**Calculated volume per atom and density of crystals of space group P4/mmm that contain chlorine**

Below are the volume per atom and density of 11 crystals of space group P4/mmm that contain chlorine. These were computed, not measured. We used PET-MAD-S 1.6 as run in UPET. The mean atomic mass was not a result of the calculations. It followed from the formula.

```
crystal     volume per atom (Å³)  mean atomic mass (u)  density (g/cm³)
Li4BrCl3                    18.3                 26.75              2.4
NaBr2Cl                     32.7                 54.56              2.8
KBr2Cl                      39.7                 58.59              2.5
YBiCl6                      38.1                 63.82              2.8
RbBr2Cl                     43.2                 70.18              2.7
Rb2CdPbCl6                  32.4                 70.32              3.6
Cs2AgSbCl6                  31.5                 70.81              3.7
Rb2PtCl4                    32.1                 72.55              3.8
YBi2ClO4                    16.7                 75.79              7.5
CsBr2Cl                     48.0                 82.04              2.8
TlPbI2Cl                    44.1                140.17              5.3
```

We looked for a link between volume per atom and mean atomic mass. The table showed none that was clear. The series NaBr2Cl 32.7 Å³, KBr2Cl 39.7 Å³, RbBr2Cl 43.2 Å³, CsBr2Cl 48.0 Å³ replaced one element by the next in its group. Each step raised the volume per atom.